## Results for crystals that contain cadmium: effective hole mass, formation energy, volume per atom and effective electron mass

For 10 crystals that contain cadmium, effective hole mass, formation energy, volume per atom and effective electron mass were calculated with PBEsol using VASP. The results are given below.

| crystal | structure | hole mass (mₑ) | formation energy (eV/atom) | volume per atom (Å³) | electron mass (mₑ) |
|---|---|---|---|---|---|
| MgZnCd2S4 | I-4 | 0.40 | -0.86 | 22.7 | 0.17 |
| Zn2Cd2SeS3 | R3m | 0.30 | -0.65 | 22.7 | 0.10 |
| MgZnCd2Te2Se2 | P1 | 0.22 | -0.61 | 29.1 | 0.09 |
| Ba2CdO3 | Pnma | 1.82 | -2.17 | 17.7 | 0.36 |
| Zn3CdHg2S6 | Cm | 0.27 | -0.54 | 22.1 | 0.10 |
| Zn3CdTe2Se2 | Pm | 0.17 | -0.49 | 26.6 | 0.07 |
| Cd4HgS5 | P3m1 | 0.25 | -0.53 | 25.0 | 0.08 |
| MgZnCd4Te6 | Cm | 0.19 | -0.45 | 32.9 | 0.08 |
| Li2CdSiO4 | Pmn2_1 | 1.97 | -2.26 | 11.0 | 0.41 |
| CaMg2CdO4 | Cm | 2.48 | -2.27 | 14.3 | 0.32 |

The volume per atom ranges from 11.0 Å³ for Li2CdSiO4 to 32.9 Å³ for MgZnCd4Te6. Crystals with a larger volume per atom tend to have a smaller effective hole mass. MgZnCd2S4 and Zn3CdHg2S6 do not follow this tendency. MgZnCd2S4 has the larger volume per atom (22.7 Å³ against 22.1 Å³), but its effective hole mass is larger (0.40 mₑ against 0.27 mₑ).